For this exercise, 12 point defects in crystals that contain nitrogen were calculated with PBEsol+D3(BJ) in GPAW, and the table gives their maximum atomic spin moment and maximum gap near the Fermi level. The atomic positions and cell shapes come from an earlier relaxation with PBEsol.

<table>
<tr><th>crystal</th><th>crystal structure</th><th>defect</th><th>max. spin moment of an atom (μB)</th><th>max. gap near the Fermi level (eV)</th></tr>
<tr><td>Si2GeN4</td><td>I-42d</td><td>Ga-doped, cell of 28 atoms</td><td>0.05</td><td>3.03</td></tr>
<tr><td>Li4NCl</td><td>C2/m</td><td>Pb-doped, −1.5% biaxial strain in the (10-10) plane, cell of 24 atoms</td><td>0.11</td><td>0.26</td></tr>
<tr><td>GaAl3N4</td><td>P-43m</td><td>C-doped, cell of 32 atoms</td><td>0.16</td><td>2.53</td></tr>
<tr><td>Al2In2PN3</td><td>Pm</td><td>In vacancy (next to 2 N and 2 P), −2.4% biaxial strain in the (001) plane, cell of 31 atoms</td><td>0.17</td><td>0.45</td></tr>
<tr><td>Al2GaN3</td><td>Cmc2_1</td><td>C-doped, cell of 36 atoms</td><td>0.17</td><td>2.81</td></tr>
<tr><td>AlGaIn2N4</td><td>Pc</td><td>In vacancy (site 2 of 2), cell of 31 atoms</td><td>0.18</td><td>0.56</td></tr>
<tr><td>LiCSN</td><td>P6_3mc</td><td>Pb-doped, cell of 32 atoms</td><td>0.18</td><td>2.49</td></tr>
<tr><td>BN</td><td>–</td><td>Sn-doped, sheet, cell of 32 atoms</td><td>0.20</td><td>3.49</td></tr>
<tr><td>SrSi6N8</td><td>Imm2</td><td>12.5% C</td><td>0.21</td><td>1.94</td></tr>
<tr><td>SiGeN2O</td><td>P2_1</td><td>25% F</td><td>0.22</td><td>1.60</td></tr>
<tr><td>Ga5InN6</td><td>Cm</td><td>Ga vacancy (site 5 of 5), cell of 35 atoms</td><td>0.23</td><td>0.84</td></tr>
<tr><td>Si3N4</td><td>I-43d</td><td>Si vacancy, cell of 27 atoms</td><td>0.24</td><td>3.31</td></tr>
</table>

Comparing the maximum atomic spin moment and the maximum gap near the Fermi level column, we find no clear trend between them. Averaged over the 3 crystals that contain indium, the maximum gap near the Fermi level is 0.62 eV, against 2.38 eV for the remaining crystals. The maximum gap near the Fermi level ranges from 0.26 eV for Pb-doped Li4NCl up to 3.49 eV for Sn-doped BN.